### Point defects in crystals that contain cadmium and their change in volume per atom, distance to the site's neighbours and density of states near the Fermi level

Listed here are 12 point defects in crystals that contain cadmium with their change in volume per atom, distance to the site's neighbours and density of states near the Fermi level. All values were calculated with PBE in VASP.

\begin{tabular}{lrrrrr}
\hline
crystal & crystal structure & defect & change in volume (\%) & mean distance to neighbours (Å) & DOS within 0.4 eV of the Fermi level (states/eV per atom) \\
\hline
Zn5Cd & P-6m2 & Al-doped, cell of 24 atoms & 0.56 & 2.83 & 0.31 \\
Be3Cd2TeS4 & R3m & Cl-doped, cell of 30 atoms & 2.42 & 2.66 & 0.22 \\
MgCd & P3m1 & 8.33\% Li & -0.92 & 3.15 & 0.37 \\
Mg2Cd4Se3S3 & P-3m1 & I-doped, cell of 36 atoms & 3.36 & 3.02 & 0.06 \\
Mg4CdAg5 & P4/mmm & 12.5\% In & 1.01 & 2.93 & 0.27 \\
CdSiH6 & R-3 & Ga-doped, cell of 32 atoms & 1.40 & 1.74 & 0.11 \\
CdCu2 & P6\_3/mmc & 8.33\% Ag & -0.58 & 2.96 & 0.35 \\
CdPd5Se & P4/mmm & 10\% Pt & 0.10 & 2.83 & 0.38 \\
Be4CdAu3 & R3 & 12.5\% Zn & 3.85 & 2.86 & 0.22 \\
Cd & hcp & 4.17\% Ag, +2\% biaxial strain in the (0001) plane & -1.47 & 3.13 & 0.33 \\
Cd2Ni3Sn2 & C2/m & 25\% In & -0.04 & 2.70 & 0.63 \\
CaZnCd & Ima2 & 25\% Au & -2.33 & 3.09 & 0.56 \\
\hline
\end{tabular}

Across the table, change in volume per atom and density of states near the Fermi level tend to move in opposite directions: where the change in volume per atom is larger, the density of states near the Fermi level is mostly lower. This does not hold for CdPd5Se with 10% Pt and Cd with 4.17% Ag. The change in volume per atom of CdPd5Se with 10% Pt is larger (0.10 % against -1.47 %), while its density of states near the Fermi level is higher (0.38 states/eV per atom against 0.33 states/eV per atom). For density of states near the Fermi level, the extremes are Cd2Ni3Sn2 with 25% In with 0.63 states/eV per atom and I-doped Mg2Cd4Se3S3 with 0.06 states/eV per atom.